Below are 8 films that contain iron with their net spin moment per atom and work function. The values were calculated with LDA, using SIESTA. Structure relaxation was done earlier, with PBEsol.

```
crystal,crystal structure,film,net moment per atom (μB),work function (eV)
Fe2CoNi(110),Pmmm,4.0 Å,1.9,4.85
Fe3Sn(110),Fm-3m,6.3 Å,1.8,4.61
TiFe2Sn(110),Heusler,8.4 Å,0.3,4.33
FeNi(10-10),R-3m,5.0 Å,1.7,4.63
Fe2PdPt(110),Pmmm,8.7 Å,1.7,5.11
MnFe2(001),Fmmm,6.0 Å,1.7,4.95
KFeCl3(001),Pnma,21.3 Å,0.8,4.24
Fe3W(111),Cu3Au type,6.2 Å,0.7,5.20
```

Of the crystals in the table, Fe2CoNi(110) has the largest net spin moment per atom, 1.9 μB, and TiFe2Sn(110) the smallest net spin moment per atom, 0.3 μB. The work function does not follow the net spin moment per atom in any clear way in this set.